The table below holds 20 crystals of three elements. Its columns give the minimum direct gaps. The values come from calculations with PBEsol in VASP 6.6.1. Note the difference in origin: the mean atomic mass is set by the formula, while the other values are calculated.

| crystal | structure | mean atomic mass (u) | minimum direct gap (eV) |
|---|---|---|---|
| GaSb4N5 | R3m | 62.7 | 0.5 |
| ScGaN2 | Pna2_1 | 35.7 | 3.2 |
| HfSO | P2_13 | 75.5 | 3.5 |
| Hf3Sn3N8 | P-6 | 71.7 | 1.1 |
| HfTi3O8 | I-42m | 37.5 | 2.5 |
| WPbO5 | Amm2 | 67.3 | 1.3 |
| HfSn3S8 | R-3m | 65.9 | 0.7 |
| HfSi2C3 | P6_3mc | 45.1 | 0.9 |
| TiGeO4 | Pmn2_1 | 30.7 | 1.6 |
| Al11InO17 | P6_3/mmc | 23.6 | 3.9 |
| Ta3NbO10 | Amm2 | 56.8 | 2.7 |
| CdZnS2 | P-6m2 | 60.5 | 0.8 |
| ScOF | P2_1/c | 26.7 | 4.7 |
| CdHgS2 | Pca2_1 | 94.3 | 0.3 |
| Ge2TeS | R3m | 76.2 | 0.4 |
| Rb2PdCl4 | P4/mmm | 59.9 | 1.6 |
| Ca3AsP | Pmm2 | 45.2 | 1.4 |
| Zn2SnS3 | P3m1 | 57.6 | 0.9 |
| Sn2SeS | Pmn2_1 | 87.1 | 0.7 |
| Ta2Nb4S15 | Cm | 57.8 | 0.5 |

The minimum direct gap and the mean atomic mass tend to move in opposite directions. A larger minimum direct gap mostly comes with a lower mean atomic mass. Compare HfSO with HfSi2C3. The minimum direct gap of HfSO is larger, 3.5 eV against 0.9 eV. But the mean atomic mass of HfSO is higher, 75.5 u against 45.1 u. The minimum direct gap is largest for ScOF (4.7 eV). It is smallest for CdHgS2 (0.3 eV).